The volume per atom and density of crystals of space group Fd-3m

With PET-MAD-S 1.6 in UPET, the volume per atom and density were calculated for 9 crystals of space group Fd-3m, and the table collects the results. The mean atomic mass is not a result of the calculations but follows from the formula.

```json
[
  {"crystal": "PdPt", "volume per atom (Å³)": 15.1, "mean atomic mass (u)": 150.8, "density (g/cm³)": 16.56},
  {"crystal": "WMo", "volume per atom (Å³)": 15.8, "mean atomic mass (u)": 139.9, "density (g/cm³)": 14.66},
  {"crystal": "Ta2Pb2O7", "volume per atom (Å³)": 14.0, "mean atomic mass (u)": 80.8, "density (g/cm³)": 9.57},
  {"crystal": "Nb2Pb2O7", "volume per atom (Å³)": 14.0, "mean atomic mass (u)": 64.7, "density (g/cm³)": 7.67},
  {"crystal": "LiCd", "volume per atom (Å³)": 18.5, "mean atomic mass (u)": 59.7, "density (g/cm³)": 5.35},
  {"crystal": "ScZn", "volume per atom (Å³)": 17.9, "mean atomic mass (u)": 55.2, "density (g/cm³)": 5.12},
  {"crystal": "La2Zr2O7", "volume per atom (Å³)": 14.3, "mean atomic mass (u)": 52.0, "density (g/cm³)": 6.04},
  {"crystal": "SiS2", "volume per atom (Å³)": 37.9, "mean atomic mass (u)": 30.7, "density (g/cm³)": 1.35},
  {"crystal": "MgAl", "volume per atom (Å³)": 18.8, "mean atomic mass (u)": 25.6, "density (g/cm³)": 2.27}
]
```

The volume per atom and the density tend to move in opposite directions across the table. An exception is PdPt: its volume per atom is larger than that of Nb2Pb2O7 (15.1 Å³ against 14.0 Å³), yet its density is higher (16.56 g/cm³ against 7.67 g/cm³). PdPt is denser than Nb2Pb2O7 despite its larger volume per atom, because its atoms are heavier on average: 150.8 u against 64.7 u. As density is mean atomic mass over volume per atom, this accounts for the difference. Among the crystals, 3 contain oxygen. Their mean volume per atom is 14.1 Å³, that of the others 20.7 Å³.